Calculated transverse speed of sound, lattice parameter a and heat capacity at 300 K for crystals of space group P-4m2 that contain sulfur

This entry recorded the transverse speed of sound, lattice parameter a and heat capacity at 300 K of 11 crystals of space group P-4m2 that contain sulfur. All values were calculated at the PBEsol level with VASP.

```json
[
  {"crystal": "Cd2SeS", "transverse speed of sound (km/s)": 1.764, "a (Å)": 4.2148, "isobaric heat capacity at 300 K (J/(K·mol of atoms))": 23.66},
  {"crystal": "Zn4Se3S", "transverse speed of sound (km/s)": 2.417, "a (Å)": 3.9412, "isobaric heat capacity at 300 K (J/(K·mol of atoms))": 23.51},
  {"crystal": "Cd4Se3S", "transverse speed of sound (km/s)": 1.701, "a (Å)": 4.2630, "isobaric heat capacity at 300 K (J/(K·mol of atoms))": 23.88},
  {"crystal": "Zn2SeS", "transverse speed of sound (km/s)": 2.552, "a (Å)": 3.8881, "isobaric heat capacity at 300 K (J/(K·mol of atoms))": 23.22},
  {"crystal": "MgCd3S4", "transverse speed of sound (km/s)": 2.040, "a (Å)": 4.1014, "isobaric heat capacity at 300 K (J/(K·mol of atoms))": 22.88},
  {"crystal": "Be2SeS", "transverse speed of sound (km/s)": 4.146, "a (Å)": 3.5279, "isobaric heat capacity at 300 K (J/(K·mol of atoms))": 19.01},
  {"crystal": "Hf2SiGeS2", "transverse speed of sound (km/s)": 3.345, "a (Å)": 3.5404, "isobaric heat capacity at 300 K (J/(K·mol of atoms))": 22.73},
  {"crystal": "ZnHgS2", "transverse speed of sound (km/s)": 1.935, "a (Å)": 3.9469, "isobaric heat capacity at 300 K (J/(K·mol of atoms))": 23.09},
  {"crystal": "Cd3HgS4", "transverse speed of sound (km/s)": 1.758, "a (Å)": 4.1386, "isobaric heat capacity at 300 K (J/(K·mol of atoms))": 23.25},
  {"crystal": "MgZnS2", "transverse speed of sound (km/s)": 2.806, "a (Å)": 3.8820, "isobaric heat capacity at 300 K (J/(K·mol of atoms))": 22.26},
  {"crystal": "CdZnS2", "transverse speed of sound (km/s)": 2.299, "a (Å)": 3.9324, "isobaric heat capacity at 300 K (J/(K·mol of atoms))": 22.93}
]
```

The table showed a tendency for crystals of higher heat capacity at 300 K to have a larger lattice parameter a. The tendency did not hold for Zn2SeS and MgCd3S4. With a higher heat capacity at 300 K (23.22 J/(K·mol of atoms) against 22.88 J/(K·mol of atoms)), Zn2SeS nevertheless had the smaller lattice parameter a of the two (3.8881 Å against 4.1014 Å). The highest heat capacity at 300 K was calculated for Cd4Se3S, at 23.88 J/(K·mol of atoms), and the lowest heat capacity at 300 K for Be2SeS, at 19.01 J/(K·mol of atoms).